### Calculated volume per atom and minimum direct gap for crystals of space group R3m

We ran PBEsol calculations in the unnamed code for 17 crystals of space group R3m. The table shows the resulting volume per atom and minimum direct gap. Mean atomic masses were not calculated. They were taken from the formulas.

```
crystal,volume per atom (Å³),minimum direct gap (eV),mean atomic mass (u)
CsClO3,19.508,5.196,43.3
InPbAsSe,33.073,0.625,119.0
Mg5Zn3O8,9.487,2.369,27.9
Mg2Cd2TeSe3,28.739,0.783,79.7
Pb4Te3Se,32.616,0.286,161.3
CsKNb2O6,13.771,2.635,45.4
Al3In2As2P3,23.307,0.991,55.3
Al7As6P,22.486,1.952,47.8
ZnAlPSe,21.268,1.983,50.6
ZrSnS3,25.510,1.392,61.2
RbLiTaNbO6,12.818,2.592,46.2
AlGaIn2N4,13.142,0.487,47.8
Zn3CdSeS3,21.257,1.432,60.5
Al5B2Sb2As5,21.433,0.805,55.3
MgGaInO4,11.666,2.210,39.0
ScAl2B2N5,9.299,2.792,19.1
ZrTiSn2O6,13.350,2.230,47.3
```

- Where the mean atomic mass is higher, the volume per atom is usually larger too.
- Compare AlGaIn2N4 (mean atomic mass 47.8 u, volume per atom 13.142 Å³) with CsClO3 (mean atomic mass 43.3 u, volume per atom 19.508 Å³). Here the crystal with the higher mean atomic mass has the smaller volume per atom.
- Of all entries, InPbAsSe has the largest volume per atom, 33.073 Å³. ScAl2B2N5 has the smallest one, 9.299 Å³.